Minimum direct gap, surface energy relative to the bulk and H2, electron affinity and ionisation energy of films with (11-20) faces that contain tin

Listed below are 6 films with (11-20) faces that contain tin. Their minimum direct gap, surface energy relative to the bulk and H2, electron affinity and ionisation energy were calculated in GPAW with PBEsol.

\begin{tabular}{lrrrrrr}
\hline
crystal & crystal structure & film & minimum direct gap (eV) & surface energy against bulk and H2 (J/m²) & electron affinity (eV) & ionisation energy (eV) \\
\hline
Si5Sn(11-20) & P3m1 & 6.0 Å, H-capped & 1.383 & 0.13 & 3.418 & 4.801 \\
SiGeSn2(11-20) & R3m & 4.2 Å, H-capped & 1.775 & 0.22 & 3.338 & 4.984 \\
Ge3Sn(11-20) & P3m1 & 6.2 Å, H-capped & 1.944 & 0.35 & 3.219 & 4.949 \\
SnC(11-20) & wurtzite & 5.3 Å, H-capped & 3.151 & -0.21 & 2.073 & 4.999 \\
GeSn(11-20) & wurtzite & 8.6 Å, H-capped & 1.137 & 0.43 & 3.539 & 4.676 \\
Ge2Sn(11-20) & P-3m1 & 4.2 Å, H-capped & 1.940 & 0.36 & 3.319 & 4.914 \\
\hline
\end{tabular}

- Mostly, a crystal with a larger electron affinity has a lower ionisation energy.
- Against the trend, SiGeSn2(11-20) has a larger electron affinity than Ge3Sn(11-20), 3.338 eV against 3.219 eV, while its ionisation energy of 4.984 eV is higher than the 4.949 eV of Ge3Sn(11-20).
- The highest ionisation energy belongs to SnC(11-20) at 4.999 eV, the lowest ionisation energy to GeSn(11-20) at 4.676 eV.